The following table gives calculated values for 8 point defects in crystals that contain tantalum: the distance to the site's neighbours, density of states near the Fermi level and change in volume per atom, obtained with PBE+D3(BJ) in VASP 6.6.1.

| crystal | crystal structure | defect | mean distance to neighbours (Å) | DOS within 0.4 eV of the Fermi level (states/eV per atom) | change in volume (%) |
|---|---|---|---|---|---|
| Ta2Mo2TeS7 | Cm | 14.3% As | 2.671 | 0.49 | -0.021 |
| TaWSe4 | P-6m2 | 6.25% Bi | 3.002 | 0.31 | 2.209 |
| Ta2W2TeSe7 | P3m1 | I-doped, cell of 36 atoms | 2.769 | 0.40 | 0.286 |
| TaSe2 | P6_3/mmc | As-doped, cell of 36 atoms | 2.583 | 0.53 | -0.450 |
| TaMoSe4 | P-6m2 | Br-doped, cell of 24 atoms | 2.675 | 0.25 | 1.004 |
| TaMoTe2S2 | P-6m2 | W-doped, cell of 24 atoms | 2.428 | 0.51 | 0.161 |
| TaSnSe2S2 | P3m1 | 5.56% Cl | 2.763 | 0.23 | 0.966 |
| TaWTe2Se2 | P3m1 | As-doped, cell of 24 atoms | 2.610 | 0.47 | -1.485 |

On the whole, the change in volume per atom and the distance to the site's neighbours rise together: where the change in volume per atom is larger, the distance to the site's neighbours is mostly larger too. Compare Br-doped TaMoSe4 with I-doped Ta2W2TeSe7: the change in volume per atom is larger for Br-doped TaMoSe4 (1.004 %) than for I-doped Ta2W2TeSe7 (0.286 %), while the distance to the site's neighbours of Br-doped TaMoSe4 (2.675 Å) is smaller than that of I-doped Ta2W2TeSe7 (2.769 Å). This is an exception to the tendency. The largest change in volume per atom belongs to TaWSe4 with 6.25% Bi, at 2.209 %. The smallest change in volume per atom belongs to As-doped TaWTe2Se2, at -1.485 %.